Calculated effective electron mass, effective hole mass and band gap of crystals of three elements

This page collects calculated effective electron mass, effective hole mass and band gap for 6 crystals of three elements. The calculations were carried out in GPAW 26.7.0 at the RPBE level. The calculations were done on structures that had previously been relaxed with PBE.

```json
[
  {"crystal": "SiGeO4 (Pmn2_1)", "electron mass (mₑ)": 0.350, "hole mass (mₑ)": 1.3, "band gap (eV)": 2.61},
  {"crystal": "Mg3ZnO4 (Imm2)", "electron mass (mₑ)": 0.318, "hole mass (mₑ)": 2.0, "band gap (eV)": 2.56},
  {"crystal": "GaSbSe3 (Cc)", "electron mass (mₑ)": 0.570, "hole mass (mₑ)": 1.2, "band gap (eV)": 1.17},
  {"crystal": "ZrSi5C6 (P3m1)", "electron mass (mₑ)": 0.820, "hole mass (mₑ)": 0.9, "band gap (eV)": 0.95},
  {"crystal": "Sc2GaN3 (Immm)", "electron mass (mₑ)": 0.394, "hole mass (mₑ)": 0.4, "band gap (eV)": 0.93},
  {"crystal": "ZrSiC2 (P3m1)", "electron mass (mₑ)": 0.922, "hole mass (mₑ)": 0.2, "band gap (eV)": 0.48}
]
```

Crystals with a larger effective hole mass tend to have a larger band gap as well. This does not hold for every pair. Mg3ZnO4 has a larger effective hole mass than SiGeO4 (2.0 mₑ against 1.3 mₑ), but a smaller band gap (2.56 eV against 2.61 eV).